The following table covers 14 crystals that contain magnesium and gives their volume per atom and density as calculated with PBE in VASP 6.6.1. The calculations do not produce the mean atomic mass. The formula determines it.

```
crystal        structure  volume per atom (Å³)  mean atomic mass (u)  density (g/cm³)
MgB2                R-3m                 11.12                  15.3              2.3
Mg2B3              P-3m1                 12.49                  16.2              2.2
MgO              WC type                  9.95                  20.2              3.4
Mg2O         cubic Laves                 17.54                  21.5              2.0
Mg2Cl               Pnnm                 23.73                  28.0              2.0
MgWH5             P6/mmm                 11.73                  30.5              4.3
MgSnO4              Cmmm                 12.35                  34.5              4.6
Mg2Ge       antifluorite                 22.02                  40.4              3.0
Mg3CdSe4              C2                 27.65                  62.7              3.8
CsMg2Br2          P6/mmm                 44.01                  68.3              2.6
MgIr2H2            P-3m1                 11.53                  82.2             11.8
MgGeSb2            P-4m2                 32.51                  85.1              4.3
MgCd2TeSe2        P6/mmm                 24.24                  89.1              6.1
MgPt3N             Pm-3m                 14.80                 124.7             14.0
```

Crystals with a higher mean atomic mass mostly have a higher density as well. CsMg2Br2 and MgWH5 go the other way. CsMg2Br2 has the higher mean atomic mass, 68.3 u against 30.5 u, and still its density is lower, 2.6 g/cm³ against 4.3 g/cm³. With a volume per atom of 44.01 Å³ against 11.73 Å³, the atoms of CsMg2Br2 take up more room than those of MgWH5. This makes CsMg2Br2 less dense despite its heavier atoms, since density is mean atomic mass over volume per atom. The pair of Mg2O and MgB2 likewise runs against the trend. Although Mg2O has a higher mean atomic mass (21.5 u, against 15.3 u), its density is lower, at 2.0 g/cm³ compared with 2.3 g/cm³ for MgB2. The crystal Mg2O is less dense than MgB2 even though its atoms are heavier. They take up more room, 17.54 Å³ per atom against 11.12 Å³, and since density is mean atomic mass divided by volume per atom, the extra room accounts for the difference.